## Computed defect formation energy and maximum gap near the Fermi level of point defects in crystals that contain selenium

This entry collects defect formation energy and maximum gap near the Fermi level of 7 point defects in crystals that contain selenium, each obtained with PBE+D3(BJ) in VASP 6.6.1.

```
crystal	crystal structure	defect	defect formation energy (eV)	max. gap near the Fermi level (eV)
HfSe2	CdI2 type	Se vacancy, +1.5% biaxial strain in the (0001) plane, cell of 26 atoms	1.534	0.787
W3MoSe8	P-6m2	Cu interstitial, cell of 37 atoms	1.960	0.243
Ga3InSe4	P3m1	In interstitial, cell of 33 atoms	1.962	0.715
HfSnSe4	P-3m1	Sn vacancy, cell of 23 atoms	2.869	0.259
Hf5SeS9	P3m1	S vacancy (site 8 of 9), cell of 44 atoms	4.094	0.267
WMoSe4	P-6m2	Mo vacancy, −1.2% biaxial strain in the (0001) plane, cell of 23 atoms	5.191	0.279
ZrHf2Se3S3	P3m1	Zr vacancy, cell of 35 atoms	6.414	0.317
```

The maximum gaps near the Fermi level span 0.243 eV (the Cu interstitial in W3MoSe8) to 0.787 eV (the Se vacancy in HfSe2). In this set, maximum gaps near the Fermi level and defect formation energies vary without any clear connection.

The energies refer to neutral defects and to atoms taken from or returned to the pure elements.